Calculations with VASP 6.6.1 at the r2SCAN level supply the surface energy, band gap, ionisation energy and electron affinity of the 12 films that contain selenium assembled in the table.

```
crystal            crystal structure    film  surface energy (J/m²)  band gap (eV)  ionisation energy (eV)  electron affinity (eV)
Mg2Zn2SeS3(11-20)               P3m1   3.9 Å                    0.5           3.61                     6.5                    2.88
ZnHgSeS(11-20)                  P3m1   4.1 Å                    0.2           2.42                     6.2                    3.78
MgZn2Se3(11-20)                 P3m1   4.1 Å                    0.4           3.01                     6.2                    3.17
Zn3Hg2SeS4(11-20)                R3m   5.9 Å                    0.3           2.07                     6.1                    4.08
Cd4TeSeS2(010)                    Cm   8.6 Å                    0.3           1.96                     6.0                    4.00
Cd2SeS(10-10)                 P6_3mc   7.3 Å                    0.4           1.47                     5.9                    4.45
ZnCdTeSe(11-20)                  R3m   6.4 Å                    0.4           1.95                     5.7                    3.73
HfSe2(001)                    P2_1/c  13.2 Å                    0.7           1.30                     5.6                    4.33
Hg2SeS(11-20)                   P3m1   4.2 Å                    0.1           1.60                     5.6                    4.03
Sc2Ge2Te4Se(010)                  Cm   8.6 Å                    0.2           1.13                     5.0                    3.88
Pb5Se2S3(010)                   Immm   6.1 Å                    0.1           1.87                     4.6                    2.71
Pb3TeSe2(110)                   P2/m   3.8 Å                    0.5           0.56                     4.4                    3.81
```

The band gap spans the range from 0.56 eV for Pb3TeSe2(110) to 3.61 eV for Mg2Zn2SeS3(11-20). The data suggest that the ionisation energy is generally higher in crystals whose band gap is larger. One departure from the trend concerns Pb5Se2S3(010) and HfSe2(001). Although the band gap of Pb5Se2S3(010) is larger, at 1.87 eV compared with 1.30 eV, its ionisation energy is lower, 4.6 eV against 5.6 eV. The 5 crystals that contain zinc have a mean band gap of 2.61 eV, compared with 1.41 eV for the remainder.